The 12 crystals that contain aluminium in the table come with their elastic constant C11, electronic permittivity and shear modulus. These are r2SCAN results from the unnamed code.

```
crystal             C11 (GPa)  electronic relative permittivity  shear modulus (GPa)
Al3As2P (P3m1)         152.27                             7.896                   47
YAlInN3 (P3m1)         336.12                             7.355                   94
AlN (wurtzite)         408.56                             4.201                  133
Al2GaN3 (P3m1)         392.67                             4.564                  126
AlAgS2 (P3m1)          136.00                             6.810                   34
AlInP2 (P-4m2)         144.52                             8.347                   42
MgHfAl2O6 (R3)         392.37                             3.522                  110
Y3AlO6 (R3)            302.97                             3.864                   73
ScAlGa2N4 (P-42m)      250.53                             5.521                   81
Al5AsN4 (I-4)          268.81                             5.555                   98
AlSb (zinc blende)      86.06                            10.208                   32
GaAlP2 (P-4m2)         171.73                             8.330                   54
```

Crystals with a higher electronic permittivity mostly have a lower elastic constant C11. An example against the trend: YAlInN3 has an electronic permittivity of 7.355, ScAlGa2N4 one of 5.521. The elastic constant C11 of YAlInN3 is 336.12 GPa, which is higher than 250.53 GPa for ScAlGa2N4. Calculations like these do not show which crystals can be made. A few of the crystals listed exist only on paper.